Listed here are 10 crystals of space group R3c that contain oxygen with their density, minimum direct gap and effective hole mass, all calculated at the PBE level using VASP.

| crystal | density (g/cm³) | minimum direct gap (eV) | hole mass (mₑ) |
|---|---|---|---|
| TiMnO3 | 4.574 | 1.1 | 4.50 |
| CrCoO3 | 5.706 | 0.4 | 3.51 |
| ZrCdO3 | 6.262 | 2.5 | 2.34 |
| KSn4P3O12 | 3.578 | 3.8 | 2.22 |
| ZnSiO3 | 5.404 | 3.4 | 2.04 |
| TiZnO3 | 5.035 | 2.9 | 2.02 |
| MgTiO3 | 3.806 | 3.6 | 1.91 |
| ScInO3 | 5.464 | 2.7 | 1.83 |
| ScAlO3 | 3.969 | 4.8 | 1.10 |
| TiRuO3 | 6.285 | 0.4 | 0.83 |

Crystals with a higher density tend to have a smaller minimum direct gap. One exception is ZnSiO3, whose density of 5.404 g/cm³ is higher than the 4.574 g/cm³ of TiMnO3, whilst its minimum direct gap, 3.4 eV, is larger than 1.1 eV.

The highest density belongs to TiRuO3 (6.285 g/cm³), the lowest density to KSn4P3O12 (3.578 g/cm³). Although their densities are close, at 6.262 g/cm³ for ZrCdO3 and 6.285 g/cm³ for TiRuO3, the minimum direct gaps differ clearly: 2.5 eV against 0.4 eV.